**Sheets that contain tin: band gap, electron affinity and ionisation energy**

Here are 11 sheets that contain tin. For each I give the band gap, electron affinity and ionisation energy as I calculated them at the r2SCAN level with VASP. All structures had been relaxed with PBE+D3(BJ) first, and I used them as they were.

```
crystal	form	band gap (eV)	electron affinity (eV)	ionisation energy (eV)
SnS2	single layer	1.905	5.157	7.062
HfSn2S6	single layer	1.368	5.560	6.928
ZrSnS4	4 layers	0.318	6.439	6.757
GeSnS4	2 layers	1.137	5.611	6.748
TiSn2S6	single layer	0.869	5.830	6.700
Hf2TiSnS8	single layer	0.953	5.702	6.655
ZrSnSe3S	single layer	1.070	5.238	6.308
SnSe2	single layer	1.041	5.241	6.282
GeSn2Se6	2 layers	0.612	5.500	6.112
TiSn2Se6	single layer	0.000	5.776	5.800
SnO	single layer	3.380	2.332	5.712
```

There is a loose tendency for crystals with a larger band gap to have a smaller electron affinity. Compare HfSn2S6 with ZrSnSe3S. The band gap of HfSn2S6 is 1.368 eV, that of ZrSnSe3S 1.070 eV, but the electron affinity of HfSn2S6, 5.560 eV, is larger than that of ZrSnSe3S, 5.238 eV. I get the largest electron affinity for ZrSnS4 (6.439 eV) and the smallest electron affinity for SnO (2.332 eV).